Point defects in crystals that contain sulfur compared by maximum gap near the Fermi level and maximum atomic spin moment

Listed here are 8 point defects in crystals that contain sulfur with their maximum gap near the Fermi level and maximum atomic spin moment, all calculated at the HSE03 level using VASP. Relaxation of the structures had been done with PBE+D3(BJ) ahead of these runs.

\begin{tabular}{lrrrr}
\hline
crystal & crystal structure & defect & max. gap near the Fermi level (eV) & max. spin moment of an atom (μB) \\
\hline
MoS2 & P6\_3/mmc & Bi-doped, +1\% biaxial strain in the (0001) plane, cell of 24 atoms & 0.2 & 0.25 \\
WSeS & P-3m1 & Cl-doped, cell of 24 atoms & 0.7 & 0.21 \\
Al4Se3S & P3m1 & As-doped, cell of 32 atoms & 1.1 & 0.21 \\
Sn4Se3S5 & Cm & P-doped, cell of 24 atoms & 0.4 & 0.25 \\
WMoS4 & P-6m2 & Cl-doped, cell of 24 atoms & 0.7 & 0.19 \\
SnSeS & P3m1 & P-doped, +0.75\% biaxial strain in the (0001) plane, cell of 27 atoms & 0.7 & 0.14 \\
Hf2TiS6 & C2/m & V-doped, cell of 36 atoms & 0.5 & 1.06 \\
HfS2 & CdI2 type & H interstitial, +3\% biaxial strain in the (0001) plane, cell of 28 atoms & 1.4 & 0.11 \\
\hline
\end{tabular}

Of these crystals, the H interstitial in HfS2 has the largest maximum gap near the Fermi level, at 1.4 eV, whilst Bi-doped MoS2 has the smallest maximum gap near the Fermi level, at 0.2 eV. On the whole, the maximum gap near the Fermi level is smaller where the maximum atomic spin moment is larger. Not every pair fits. As-doped Al4Se3S has a maximum atomic spin moment of 0.21 μB and P-doped SnSeS one of 0.14 μB, yet the maximum gap near the Fermi level of As-doped Al4Se3S (1.1 eV) is larger than that of P-doped SnSeS (0.7 eV).